**Calculated minimum optical phonon frequency, c-axis product of resistivity and mean free path and basal-plane Drude plasma energy of crystals that contain tungsten**

The minimum optical phonon frequency, c-axis product of resistivity and mean free path and basal-plane Drude plasma energy of 17 crystals that contain tungsten were calculated with PBEsol in the unnamed code and are tabulated below.

\begin{tabular}{lrrrr}
\hline
crystal & structure & min. optical phonon at Γ (cm⁻¹) & c-axis product of resistivity and mean free path (×10⁻¹⁶ Ω m²) & basal-plane Drude plasma energy (eV) \\
\hline
VWCN & P3m1 & 249.50 & 34.77 & 2.2 \\
VWCN & R3m & 192.10 & 24.12 & 6.2 \\
Nb2W3 & R-3m & 153.33 & 8.03 & 7.0 \\
VWSi3Ge & P4mm & 151.37 & 45.99 & 3.8 \\
WMoC & R3m & 146.04 & 11.45 & 6.7 \\
AlRh2W & P4/mmm & 144.23 & 14.71 & 5.3 \\
NbWSi3Ge & P4mm & 144.17 & 62.87 & 4.2 \\
WMoSi2Ge2 & P4mm & 137.27 & 37.55 & 2.3 \\
Ta2WCN2 & P3m1 & 130.49 & 118.66 & 1.8 \\
TiAl2W & P4/mmm & 113.16 & 9.83 & 4.8 \\
TaAl4W & P4/mmm & 105.12 & 15.54 & 5.2 \\
AlRu3W2 & P4/mmm & 90.69 & 12.68 & 7.2 \\
W2Ge3 & I4/mmm & 90.49 & 17.35 & 4.8 \\
TiIrRuW & P4mm & 88.99 & 20.89 & 5.0 \\
TiCuAgW & P4mm & 78.43 & 18.13 & 5.2 \\
TaAl2W & P4/mmm & 75.01 & 9.17 & 6.4 \\
VWMoC & P3m1 & -75.74 & 49.79 & 5.5 \\
\hline
\end{tabular}

No consistent connection between basal-plane Drude plasma energy and minimum optical phonon frequency appears in the table. The mean minimum optical phonon frequency is 190.70 cm⁻¹ for the 3 crystals that contain nitrogen and 103.04 cm⁻¹ for the remainder. Among these crystals the minimum optical phonon frequency is highest for VWCN (P3m1) (249.50 cm⁻¹) and lowest for VWMoC (-75.74 cm⁻¹).

In the table, negative phonon frequencies denote imaginary frequencies, which indicate that the structure is not stable in this form.